The table below holds 17 tin-doped crystals. Its columns give the substitution energy, change in volume per atom and distance to the site's neighbours. The values come from calculations with PBEsol in the unnamed code.

<table>
<tr><th>crystal</th><th>crystal structure</th><th>defect</th><th>substitution energy (eV)</th><th>change in volume (%)</th><th>mean distance to neighbours (Å)</th></tr>
<tr><td>Sr2TiFeO6</td><td>P4/mmm</td><td>Sn-doped, cell of 40 atoms</td><td>5.158</td><td>1.514</td><td>2.0206</td></tr>
<tr><td>In2O3</td><td>R-3c</td><td>Sn-doped, cell of 40 atoms</td><td>0.091</td><td>0.612</td><td>2.1159</td></tr>
<tr><td>Ga3InCu4O8</td><td>P2/m</td><td>Sn-doped, cell of 32 atoms</td><td>1.840</td><td>3.932</td><td>2.1198</td></tr>
<tr><td>ScAlGa2O6</td><td>R3</td><td>Sn-doped, cell of 40 atoms</td><td>5.898</td><td>4.279</td><td>2.1301</td></tr>
<tr><td>ZrTi4N5</td><td>C2/m</td><td>Sn-doped, cell of 30 atoms</td><td>6.398</td><td>2.376</td><td>2.1669</td></tr>
<tr><td>FeSb3</td><td>Im-3</td><td>Sn-doped, cell of 32 atoms</td><td>0.353</td><td>0.221</td><td>2.4744</td></tr>
<tr><td>Si5Ge3C2</td><td>Cm</td><td>Sn-doped, cell of 30 atoms</td><td>1.173</td><td>1.655</td><td>2.4755</td></tr>
<tr><td>Al3CoNi2</td><td>P-3m1</td><td>Sn-doped, cell of 36 atoms</td><td>1.461</td><td>1.754</td><td>2.5530</td></tr>
<tr><td>ZnAg2GeSe4</td><td>I-4</td><td>Sn-doped, cell of 40 atoms</td><td>-0.208</td><td>1.148</td><td>2.5616</td></tr>
<tr><td>PbTiO3</td><td>P4mm</td><td>Sn-doped, cell of 40 atoms</td><td>0.094</td><td>1.174</td><td>2.5938</td></tr>
<tr><td>NiPdGe</td><td>P4/nmm</td><td>Sn-doped, cell of 24 atoms</td><td>0.630</td><td>2.239</td><td>2.6004</td></tr>
<tr><td>CoSi2</td><td>fluorite</td><td>Sn-doped, cell of 24 atoms</td><td>4.072</td><td>7.067</td><td>2.6304</td></tr>
<tr><td>AlIn5Sb2P4</td><td>P3m1</td><td>Sn-doped, cell of 36 atoms</td><td>0.359</td><td>-0.340</td><td>2.7197</td></tr>
<tr><td>BaCd2P2</td><td>P-3m1</td><td>Sn-doped, cell of 30 atoms</td><td>1.601</td><td>2.218</td><td>2.8084</td></tr>
<tr><td>PdSe2</td><td>Pa-3</td><td>Sn-doped, cell of 24 atoms</td><td>0.742</td><td>4.370</td><td>2.8266</td></tr>
<tr><td>BaMg2Ge2</td><td>I4/mmm</td><td>Sn-doped, cell of 25 atoms</td><td>0.441</td><td>0.830</td><td>2.8369</td></tr>
<tr><td>Mg6GaSb</td><td>Pmm2</td><td>Sn-doped, cell of 32 atoms</td><td>0.038</td><td>-0.188</td><td>3.1298</td></tr>
</table>

Of all crystals in the table, Sn-doped CoSi2 has the largest change in volume per atom, at 7.067 %. The smallest change in volume per atom belongs to Sn-doped AlIn5Sb2P4, at -0.340 %. Crystals with a higher substitution energy mostly have a larger change in volume per atom as well. This is a tendency, not a strict rule. An exception appears with Sn-doped Sr2TiFeO6 and Sn-doped PdSe2. Of the two, Sn-doped Sr2TiFeO6 has the higher substitution energy: 5.158 eV versus 0.742 eV. Its change in volume per atom, however, is smaller: 1.514 % versus 4.370 %. Likewise, compare Sn-doped AlIn5Sb2P4 with Sn-doped ZnAg2GeSe4. The substitution energy of Sn-doped AlIn5Sb2P4 is 0.359 eV, and that of Sn-doped ZnAg2GeSe4 is -0.208 eV. The higher substitution energy belongs to Sn-doped AlIn5Sb2P4. The change in volume per atom of Sn-doped AlIn5Sb2P4 is nevertheless smaller, with -0.340 % against 1.148 %. Consider the 3 crystals that contain antimony. Their change in volume per atom averages -0.102 %. For all other crystals, the average is 2.512 %. The defects are neutral. Their energies are for atoms exchanged with the pure elements.